# Computed values for crystals that contain carbon: degree of spin polarisation near the Fermi level and net spin moment per atom

The following table gathers 15 crystals that contain carbon. For each of them, the degree of spin polarisation near the Fermi level and net spin moment per atom were obtained by calculation with r2SCAN in VASP. A word on the structures: they were relaxed with PBE before the calculations reported here.

| crystal | structure | degree of spin polarisation (%) | net moment per atom (μB) |
|---|---|---|---|
| Mn6Cd2CN | P4/mmm | 31.81 | 2.09 |
| Mn6GaPbC2 | P4/mmm | 18.60 | 1.82 |
| Mn6AlGaC2 | P4/mmm | 7.35 | 1.63 |
| ZnFe3C | Pm-3m | 61.62 | 1.36 |
| FeBC | P-6m2 | 61.66 | 0.95 |
| Cd2Co6CN | P4/mmm | 51.61 | 0.92 |
| CrTeC | Pmn2_1 | 70.71 | 0.75 |
| Cd2Fe3Ni3C2 | P4mm | 49.62 | 0.74 |
| FeCo2SnC | P4/mmm | 9.87 | 0.65 |
| NbCrC2 | R-3m | 26.75 | 0.54 |
| VSi4SnC4 | P3m1 | 24.55 | 0.30 |
| VGaGeC | P3m1 | 7.71 | 0.27 |
| Ti2W2C3N | Fmm2 | 9.95 | 0.19 |
| Ta3VCrC5 | R3m | 1.47 | 0.19 |
| Ta2Cr3CN4 | P3m1 | 67.07 | 0.17 |

One looks in vain here for a clear link between the net spin moment per atom and the degree of spin polarisation near the Fermi level. The degree of spin polarisation near the Fermi level spans a range from 1.47 % for Ta3VCrC5 up to 70.71 % for CrTeC.

These calculations do not tell us whether every crystal listed can be made. Some of them have so far existed only on paper.